### Computed formation energy, density and density of states near the Fermi level of crystals that contain nitrogen

Below are formation energy, density and density of states near the Fermi level of 6 crystals that contain nitrogen, calculated with N12 using VASP.

```
crystal   structure  formation energy (eV/atom)  density (g/cm³)  DOS within 0.2 eV of the Fermi level (states/eV per atom)
WMo3N4        P-3m1                     -0.3015            11.19                                                        0.4
ZrWMoN3        Imm2                     -0.4166            10.40                                                        0.5
TaMo3N4       P-3m1                     -0.4885            10.98                                                        0.4
VMo3N4        P-3m1                     -0.5489             8.70                                                        0.4
ZrCrMoN3       Imm2                     -0.5737             7.77                                                        0.6
ZrVMoN3        Imm2                     -0.6724             7.54                                                        0.6
```

- At the top of the range in formation energy stands WMo3N4 with -0.3015 eV/atom. At the bottom stands ZrVMoN3 with -0.6724 eV/atom.
- As a rule, the entries with a higher density are also those with a higher formation energy.
- TaMo3N4 and ZrWMoN3 go against this: TaMo3N4 has the higher density of the two (10.98 g/cm³ against 10.40 g/cm³), yet its formation energy is lower, -0.4885 eV/atom against -0.4166 eV/atom.
- Averaged over the 3 crystals that contain zirconium, the formation energy is -0.5542 eV/atom. The remaining crystals average -0.4463 eV/atom.